For each of 12 films that contain mercury, the ionisation energy and mean nearest-neighbour distance were calculated with PBEsol using VASP and are given in the table below.

| crystal | crystal structure | film | ionisation energy (eV) | mean nearest-neighbour distance (Å) |
|---|---|---|---|---|
| Zn3Hg2F10(001) | – | 8 Å, Hg at the surface | 6.691 | 1.9915 |
| Zn3HgS4(11-20) | P3m1 | 5.8 Å | 6.068 | 2.2935 |
| ZnHgS2(11-20) | P3m1 | 3.9 Å | 6.075 | 2.2956 |
| Cd2HgF6(100) | Immm | 5.8 Å | 7.160 | 2.2990 |
| ZnCdHgS3(11-20) | P3m1 | 4.0 Å | 5.909 | 2.3520 |
| Zn3Hg2SeS4(010) | Imm2 | 5.9 Å | 5.357 | 2.3575 |
| Hg2SeS(110) | – | 9 Å, S at the surface | 5.516 | 2.5250 |
| CdHgTeS(11-20) | R3m | 4.4 Å | 5.456 | 2.5381 |
| Hg5Te2S3(110) | – | 10 Å, Te at the surface | 4.607 | 2.5492 |
| MgZnHgTe3(11-20) | P3m1 | 6.7 Å | 5.274 | 2.6822 |
| Cd2HgTe2Se(11-20) | P3m1 | 9.0 Å | 5.259 | 2.6856 |
| Mg2ZnHg2Te5(010) | Cm | 9.0 Å | 5.346 | 2.6958 |

Of all entries, Cd2HgF6(100) has the highest ionisation energy (7.160 eV). The lowest belongs to Hg5Te2S3(110) (4.607 eV). The ionisation energy and the mean nearest-neighbour distance tend to move in opposite directions. Where the ionisation energy is higher, the mean nearest-neighbour distance is mostly smaller. Compare Mg2ZnHg2Te5(010) and Hg5Te2S3(110). The ionisation energy is 5.346 eV for Mg2ZnHg2Te5(010) and 4.607 eV for Hg5Te2S3(110), and the mean nearest-neighbour distance is 2.6958 Å for Mg2ZnHg2Te5(010) and 2.5492 Å for Hg5Te2S3(110). The crystal with the higher ionisation energy thus has the larger mean nearest-neighbour distance, against the tendency. The comparison of Cd2HgF6(100) with Zn3HgS4(11-20) gives another exception. The values of ionisation energy are 7.160 eV for Cd2HgF6(100) and 6.068 eV for Zn3HgS4(11-20), and those of mean nearest-neighbour distance are 2.2990 Å and 2.2935 Å. The ionisation energy of Cd2HgF6(100) is thus higher, while its mean nearest-neighbour distance is larger. Mean ionisation energy: 5.188 eV for the 5 crystals that contain tellurium, 6.111 eV for the rest.